## Calculated bulk modulus and volume per atom of crystals of space group I-42d

The table below lists the calculated bulk modulus and volume per atom of 6 crystals of space group I-42d. All values were obtained with GFN1-xTB in tblite.

| crystal | bulk modulus (GPa) | volume per atom (Å³) |
|---|---|---|
| B2PN | 243 | 8.678 |
| Si2PbN4 | 135 | 12.535 |
| AlInP2 | 70 | 23.743 |
| Al2AsP | 69 | 21.446 |
| GaAlAs2 | 61 | 22.814 |
| In2AsP | 60 | 27.244 |

The bulk modulus and the volume per atom tend to move in opposite directions: a higher bulk modulus usually comes with a smaller volume per atom. Not every pair follows the rule. For AlInP2 the bulk modulus is 70 GPa and for Al2AsP it is 69 GPa, yet the volume per atom of AlInP2 (23.743 Å³) is larger than that of Al2AsP (21.446 Å³).